For 18 point defects in crystals that contain silicon, the change in volume per atom and distance to the site's neighbours were calculated with PET-OMAD-S+D3(BJ), using UPET 0.3.1. The values are collected below.

```json
[
  {"crystal": "MoSiSn", "crystal structure": "P3_212", "defect": "16.7% Al", "change in volume (%)": -2.16, "mean distance to neighbours (Å)": 2.709},
  {"crystal": "Ru4Si3Ge", "crystal structure": "R3", "defect": "Al-doped, cell of 32 atoms", "change in volume (%)": -0.28, "mean distance to neighbours (Å)": 2.679},
  {"crystal": "RuSi", "crystal structure": "P2_13", "defect": "6.25% Al", "change in volume (%)": 0.12, "mean distance to neighbours (Å)": 2.674},
  {"crystal": "PdPtRu2Si4", "crystal structure": "Pm", "defect": "12.5% Zn", "change in volume (%)": 0.97, "mean distance to neighbours (Å)": 2.535},
  {"crystal": "SiGe7", "crystal structure": "Pmn2_1", "defect": "Al-doped, cell of 32 atoms", "change in volume (%)": 0.61, "mean distance to neighbours (Å)": 2.417},
  {"crystal": "MgSiAs2", "crystal structure": "I-42d", "defect": "P-doped, cell of 32 atoms", "change in volume (%)": -0.68, "mean distance to neighbours (Å)": 2.381},
  {"crystal": "Si7Ge6C", "crystal structure": "R3", "defect": "Ga-doped, cell of 28 atoms", "change in volume (%)": 0.32, "mean distance to neighbours (Å)": 2.379},
  {"crystal": "Ca3SiO", "crystal structure": "Imma", "defect": "25% N", "change in volume (%)": 1.18, "mean distance to neighbours (Å)": 2.289},
  {"crystal": "TiSi2GeN4O2", "crystal structure": "P1", "defect": "16.7% Cl", "change in volume (%)": 3.73, "mean distance to neighbours (Å)": 2.248},
  {"crystal": "GeSiC2", "crystal structure": "P-6m2", "defect": "As-doped, cell of 36 atoms", "change in volume (%)": 1.97, "mean distance to neighbours (Å)": 2.240},
  {"crystal": "TiSiC2", "crystal structure": "P6_3mc", "defect": "25% Sb", "change in volume (%)": 5.20, "mean distance to neighbours (Å)": 2.090},
  {"crystal": "SiGeO4", "crystal structure": "P-42_1m", "defect": "Sn-doped, cell of 24 atoms", "change in volume (%)": 3.86, "mean distance to neighbours (Å)": 1.995},
  {"crystal": "Li2SiO3", "crystal structure": "Cmc2_1", "defect": "Zn-doped, cell of 36 atoms", "change in volume (%)": 1.96, "mean distance to neighbours (Å)": 1.979},
  {"crystal": "Si5SnC6", "crystal structure": "R3", "defect": "N-doped, cell of 24 atoms", "change in volume (%)": -0.53, "mean distance to neighbours (Å)": 1.968},
  {"crystal": "SiO2", "crystal structure": "rutile", "defect": "B-doped, cell of 24 atoms", "change in volume (%)": 1.33, "mean distance to neighbours (Å)": 1.914},
  {"crystal": "SiC", "crystal structure": "P6_3mc", "defect": "6.25% N, −1.5% biaxial strain in the (0001) plane", "change in volume (%)": -0.24, "mean distance to neighbours (Å)": 1.901},
  {"crystal": "SiSnC2", "crystal structure": "P3m1", "defect": "12.5% B", "change in volume (%)": -1.58, "mean distance to neighbours (Å)": 1.837},
  {"crystal": "Bi2SiO5", "crystal structure": "Cmc2_1", "defect": "H-doped, cell of 32 atoms", "change in volume (%)": 0.72, "mean distance to neighbours (Å)": 1.507}
]
```

The largest change in volume per atom in the set belongs to TiSiC2 with 25% Sb at 5.20 %, the smallest to MoSiSn with 16.7% Al at -2.16 %. The changes in volume per atom do not follow the distances to the site's neighbours in any clear way in these data. Split by whether they contain tin, the crystals give mean changes in volume per atom of -1.42 % (the 3 that do) and 1.38 % (the rest). Sn-doped SiGeO4 and N-doped Si5SnC6 have nearly the same distance to the site's neighbours, 1.995 Å and 1.968 Å, yet their changes in volume per atom clearly differ: 3.86 % and -0.53 %.